## Density and mean nearest-neighbour distance of crystals of space group R3m that contain sulfur

I ran 18 crystals of space group R3m that contain sulfur through SevenNet 0.13.0 at the SevenNet-0 level. The table gives their density and mean nearest-neighbour distance. The mean atomic mass is not a result of the runs. It comes from the formula.

```
crystal,density (g/cm³),mean atomic mass (u),mean nearest-neighbour distance (Å)
Zn2SeS,4.586,60.45,2.392
AlGa3Cd4As4S4,4.676,69.61,2.439
MgZn3S4,3.460,43.59,2.368
Mg2SeS,2.649,39.91,2.504
CdHgTeS,6.248,118.16,2.663
MnZnS2,3.621,46.11,2.371
MgMnS2,2.637,35.84,2.436
Zn5Te2Se2S,5.090,77.21,2.490
ZnHgS2,5.836,82.52,2.418
Cd5TeS4,4.845,81.79,2.596
MgZnCd2S4,3.855,55.34,2.452
Cd5Te2Se2S,5.289,100.73,2.692
CdPbTeS,7.240,119.82,2.932
In4CdAs4S,5.170,90.34,2.635
Na2Li2SeS,2.200,28.48,2.716
GeSn4Te4S,5.874,108.99,2.961
GaCdAsS,4.829,72.28,2.451
ZnS,3.995,48.72,2.360
```

For density, CdPbTeS is at the top with 7.240 g/cm³. Na2Li2SeS is at the bottom with 2.200 g/cm³. If you sort by density, the mean atomic mass mostly rises along with it. A higher density tends to mean a higher mean atomic mass. It doesn't hold for every pair. Zn5Te2Se2S has a density of 5.090 g/cm³ and Cd5TeS4 one of 4.845 g/cm³. Still, the mean atomic mass of Zn5Te2Se2S (77.21 u) is lower than that of Cd5TeS4 (81.79 u). The atoms of Cd5TeS4 are heavier, but Cd5TeS4 is still less dense than Zn5Te2Se2S. Each atom takes more room, 28.0 Å³ against 25.2 Å³. That explains it. The mean density is 3.150 g/cm³ for the 4 crystals that contain magnesium. For all others it is 4.964 g/cm³.

Not all of these crystals may be possible to make. The calculations do not show that, and some exist only on paper.